The table lists the work function and mean nearest-neighbour distance of 14 films that contain silicon, calculated with LDA in SIESTA 5.4.2.

\begin{tabular}{lrrrr}
\hline
crystal & crystal structure & film & work function (eV) & mean nearest-neighbour distance (Å) \\
\hline
NiSi(001) & P2\_13 & 8.9 Å & 4.85 & 2.293 \\
CaPd2Si2(100) & I4/mmm & 6.2 Å & 3.97 & 2.497 \\
CoNiSi2(010) & Pmn2\_1 & 15.6 Å & 4.96 & 2.243 \\
Zr9Ga2Si4(100) & – & 11 Å, Ga at the surface & 3.49 & 2.641 \\
Zr9Si4As2(100) & – & 11 Å, As at the surface & 3.46 & 2.653 \\
TiNbNi2Si4(100) & – & 8 Å, Nb at the surface & 4.47 & 2.370 \\
ZnSiSb2(11-20) & P3m1 & 6.5 Å & 4.91 & 2.547 \\
PdSi(001) & P4/nmm & 15.1 Å & 4.32 & 2.428 \\
Cu3Ag3Si2(100) & – & 7 Å, Ag at the surface & 4.81 & 2.465 \\
CaSiGe(11-20) & R3m & 5.8 Å & 3.61 & 2.601 \\
HfTiNi2Si4(100) & – & 8 Å, Hf at the surface & 4.15 & 2.376 \\
Hf3TaPd3Si2(001) & – & 11 Å, Ta at the surface & 3.49 & 2.546 \\
Co2SiGe(001) & P2\_1 & 9.0 Å & 4.63 & 2.260 \\
Ni3PtSi4(001) & – & 11 Å, Pt at the surface & 4.70 & 2.269 \\
\hline
\end{tabular}

Zr9Si4As2(100) has the largest mean nearest-neighbour distance in the table, 2.653 Å. The smallest value, 2.243 Å, belongs to CoNiSi2(010). In general, the work function is smaller where the mean nearest-neighbour distance is larger. Contrary to this tendency, the work function of ZnSiSb2(11-20) (4.91 eV) is larger than that of TiNbNi2Si4(100) (4.47 eV), even though the mean nearest-neighbour distance of ZnSiSb2(11-20) (2.547 Å) is larger than that of TiNbNi2Si4(100) (2.370 Å). Although their mean nearest-neighbour distance is almost equal, 2.547 Å for ZnSiSb2(11-20) and 2.546 Å for Hf3TaPd3Si2(001), the two differ clearly in work function: 4.91 eV against 3.49 eV.